Crystals that contain selenium: calculated mean nearest-neighbour distance and elastic constant C12

For 8 crystals that contain selenium, the mean nearest-neighbour distance and elastic constant C12 listed here were calculated with PET-OMAD-S+D3(BJ), using UPET 0.3.1.

\begin{tabular}{lrrr}
\hline
crystal & structure & mean nearest-neighbour distance (Å) & C12 (GPa) \\
\hline
GaAg2BSe4 & I-4 & 2.23 & 70.14 \\
Mo2TeSe2S & R3m & 2.50 & 55.79 \\
Be3CdSe3S & R3m & 2.21 & 49.35 \\
RbMg2AsSe & I-4m2 & 2.64 & 45.28 \\
MgZnSe2 & R3m & 2.45 & 43.87 \\
Zn6SeS5 & P-4m2 & 2.31 & 39.15 \\
Mg3Te2Se & P3m1 & 2.65 & 37.09 \\
ScSbSe3 & R3m & 2.68 & 20.47 \\
\hline
\end{tabular}

Where the elastic constant C12 is higher, the mean nearest-neighbour distance is usually smaller. For Mo2TeSe2S, the elastic constant C12 of 55.79 GPa exceeds the 39.15 GPa of Zn6SeS5, yet its mean nearest-neighbour distance is larger, 2.50 Å against 2.31 Å, contrary to the trend. Between Be3CdSe3S and ScSbSe3 lies the full spread in mean nearest-neighbour distance, from 2.21 Å to 2.68 Å.